Defect formation energy, outward shift of the neighbours and density of states near the Fermi level across hafnium vacancies in crystals that contain nitrogen

This entry collects defect formation energy, outward shift of the neighbours and density of states near the Fermi level of 14 hafnium vacancies in crystals that contain nitrogen. We calculated everything with r2SCAN, using VASP.

| crystal | crystal structure | defect | defect formation energy (eV) | mean outward shift of neighbours (Å) | DOS within 0.4 eV of the Fermi level (states/eV per atom) |
|---|---|---|---|---|---|
| Hf4CN3 | Pm-3m | Hf vacancy (next to 6 N), cell of 31 atoms | 2.2 | 0.092 | 0.21 |
| Hf4BN3 | Pm-3m | Hf vacancy (next to 6 N), cell of 31 atoms | 2.4 | 0.127 | 0.20 |
| Hf2TaNbN4 | P3m1 | Hf vacancy (site 2 of 2), cell of 31 atoms | 2.6 | 0.069 | 0.28 |
| ZrHfTiN3 | P3m1 | Hf vacancy, cell of 23 atoms | 2.7 | 0.107 | 0.31 |
| HfTi2N3 | I4/mmm | Hf vacancy, cell of 29 atoms | 2.9 | 0.093 | 0.32 |
| Zr2HfTiN4 | P4/mmm | Hf vacancy, cell of 31 atoms | 2.9 | 0.076 | 0.36 |
| HfTi2CN2 | P-3m1 | Hf vacancy, cell of 23 atoms | 3.3 | 0.108 | 0.21 |
| Zr2Hf2N3 | R3m | Hf vacancy (3-fold site), cell of 27 atoms | 3.3 | 0.073 | 0.38 |
| HfNbCN | R3m | Hf vacancy, cell of 27 atoms | 3.9 | 0.081 | 0.24 |
| ZrHf3C2N2 | Pmm2 | Hf vacancy (site 3 of 3), cell of 31 atoms | 4.6 | 0.124 | 0.15 |
| Hf2CN | P2/m | Hf vacancy (site 1 of 4), cell of 23 atoms | 5.1 | 0.106 | 0.13 |
| Hf3TiC2N2 | R3m | Hf vacancy (site 3 of 3), cell of 31 atoms | 5.1 | 0.095 | 0.17 |
| HfTiCN | R3m | Hf vacancy, cell of 27 atoms | 5.2 | 0.099 | 0.20 |
| Hf5N5O2 | C2/m | Hf vacancy (next to 5 N and 1 O), cell of 35 atoms | 6.2 | 0.164 | 0.09 |

The density of states near the Fermi level runs from 0.09 states/eV per atom for the Hf vacancy in Hf5N5O2 up to 0.38 states/eV per atom for the Hf vacancy in Zr2Hf2N3. There is a general tendency for a higher density of states near the Fermi level to come with a smaller outward shift of the neighbours.

Compare the Hf vacancy in Hf4BN3 with the Hf vacancy in Hf2CN: density of states near the Fermi level is 0.20 states/eV per atom and 0.13 states/eV per atom, outward shift of the neighbours is 0.127 Å and 0.106 Å. So the Hf vacancy in Hf4BN3 has the higher density of states near the Fermi level but the larger outward shift of the neighbours. If we group the 4 crystals that contain zirconium on their own, their density of states near the Fermi level averages 0.30 states/eV per atom. The others average 0.21 states/eV per atom. We treat the defects as neutral and give their energies for exchange of atoms with the pure elements.